# Table of density of states near the Fermi level and change in volume per atom: point defects in crystals that contain tin

The table collects calculated density of states near the Fermi level and change in volume per atom for 8 point defects in crystals that contain tin. The method was PBEsol, and the program VASP.

```json
[
  {"crystal": "TiCo2Sn", "crystal structure": "Heusler", "defect": "12.5% Mo", "DOS within 0.4 eV of the Fermi level (states/eV per atom)": 0.749, "change in volume (%)": 0.3},
  {"crystal": "SiGeSn2", "crystal structure": "R3m", "defect": "25% Sb", "DOS within 0.4 eV of the Fermi level (states/eV per atom)": 0.268, "change in volume (%)": 1.7},
  {"crystal": "Ge2SnPb", "crystal structure": "Pmm2", "defect": "25% In", "DOS within 0.4 eV of the Fermi level (states/eV per atom)": 0.240, "change in volume (%)": -1.1},
  {"crystal": "SiSn", "crystal structure": "P3m1", "defect": "25% Al", "DOS within 0.4 eV of the Fermi level (states/eV per atom)": 0.220, "change in volume (%)": 2.1},
  {"crystal": "CdSnP2", "crystal structure": "R3m", "defect": "Sb-doped, cell of 28 atoms", "DOS within 0.4 eV of the Fermi level (states/eV per atom)": 0.185, "change in volume (%)": 2.1},
  {"crystal": "Si5Sn3", "crystal structure": "P3m1", "defect": "5% Al", "DOS within 0.4 eV of the Fermi level (states/eV per atom)": 0.163, "change in volume (%)": 0.8},
  {"crystal": "SiGe3Sn2", "crystal structure": "P3m1", "defect": "In-doped, cell of 24 atoms", "DOS within 0.4 eV of the Fermi level (states/eV per atom)": 0.149, "change in volume (%)": -0.2},
  {"crystal": "Mg2CdSnSe4", "crystal structure": "P4/mmm", "defect": "In-doped, cell of 32 atoms", "DOS within 0.4 eV of the Fermi level (states/eV per atom)": 0.114, "change in volume (%)": 0.5}
]
```

The 3 crystals that contain germanium have a mean change in volume per atom of 0.1 %, the others one of 1.2 %. The density of states near the Fermi level and the change in volume per atom of these crystals do not appear to be related in any clear way.